### Effective electron mass and band gap in crystals that contain oxygen, computed values

Using VASP with SCAN, effective electron mass and band gap were calculated for 11 crystals that contain oxygen. The table gives the results. All calculations start from structures relaxed with r2SCAN.

| crystal | structure | electron mass (mₑ) | band gap (eV) |
|---|---|---|---|
| La3YO6 | Pm | 1.3 | 4.205 |
| KBe2BH2O3 | R32 | 0.7 | 5.217 |
| Ba3Zr2HfO9 | P4/mmm | 0.5 | 3.769 |
| Sc3Ti2N3O4 | I-4m2 | 0.8 | 0.838 |
| AlGa2InO6 | R3 | 0.3 | 3.290 |
| ZrSi2SnSO7 | Cm | 0.6 | 2.232 |
| Sc3Si2N3O4 | I-4m2 | 0.7 | 1.800 |
| HfAl2MoO8 | Cm | 2.0 | 1.780 |
| Sn9Pb3O16 | C222 | 0.3 | 0.412 |
| Ba3HfTi2O9 | Amm2 | 0.9 | 2.991 |
| Ca2SnO4 | Pbam | 0.4 | 3.382 |

No clear relation between effective electron mass and band gap shows up in this table. The 3 crystals that contain hafnium have a mean effective electron mass of 1.1 mₑ. The others average 0.6 mₑ.